I ran revPBE+D3(BJ) calculations in CP2K 2026.2 for 7 crystals of four elements and collected their density and volume per atom in the table below.

| crystal | structure | density (g/cm³) | volume per atom (Å³) |
|---|---|---|---|
| CdHgTeSe | Pmm2 | 6.81 | 31.66 |
| AlGa2InO6 | R3 | 6.11 | 10.25 |
| AlGaIn2O6 | P-6m2 | 6.10 | 11.49 |
| In3SbPN | P3m1 | 5.72 | 24.72 |
| GaIn2Sb2P | Cm | 5.44 | 29.19 |
| Cs2InAgCl6 | Fm-3m | 3.93 | 29.65 |
| Rb2InAgCl6 | Fm-3m | 3.52 | 28.59 |

Of all entries, CdHgTeSe comes out with the highest density (6.81 g/cm³). The lowest density is that of Rb2InAgCl6, at 3.52 g/cm³. Set side by side, the densities and volumes per atom of these crystals show no clear pattern. I use density = mean atomic mass / volume per atom, with mass in u and volume in Å³, times 1.6605 for g/cm³.